Results for crystals that contain mercury: mean nearest-neighbour distance, density and formation energy

This table gives the mean nearest-neighbour distance, density and formation energy for 11 crystals that contain mercury. The values come from calculations with SCAN, done in VASP 6.6.1.

| crystal | mean nearest-neighbour distance (Å) | density (g/cm³) | formation energy (eV/atom) |
|---|---|---|---|
| CsHgBr3 (cubic perovskite) | 3.027 | 5.45 | −1.24 |
| GaAgHg2S4 (Pmn2_1) | 2.383 | 6.25 | −0.38 |
| GaInHgTe4 (I-4) | 2.695 | 6.36 | −0.32 |
| Hg3SeS2 (I-4m2) | 2.580 | 7.68 | −0.17 |
| CsHgF3 (cubic perovskite) | 2.480 | 6.74 | −2.17 |
| Mg2BeCd2HgSe6 (Pm) | 2.474 | 5.16 | −0.86 |
| HgTe (zinc blende) | 2.810 | 7.98 | −0.17 |
| Mg2BeCd2HgTe6 (Pm) | 2.679 | 5.40 | −0.56 |
| Ti3Hg (Cu3Au type) | 2.894 | 8.33 | −0.20 |
| Hg4Se3S (P3m1) | 2.622 | 7.86 | −0.17 |
| HgBi3 (Cu3Au type) | 3.468 | 11.65 | 0.23 |

The formation energy of HgBi3 is 0.23 eV/atom, the highest in the table. The formation energy of CsHgF3 is −2.17 eV/atom, the lowest. Most crystals with a higher formation energy also have a higher density. The rule is not strict. Compare Mg2BeCd2HgTe6 with CsHgF3. The formation energy is higher for Mg2BeCd2HgTe6 (−0.56 eV/atom) than for CsHgF3 (−2.17 eV/atom). Still, the density of Mg2BeCd2HgTe6 is lower, at 5.40 g/cm³ against 6.74 g/cm³.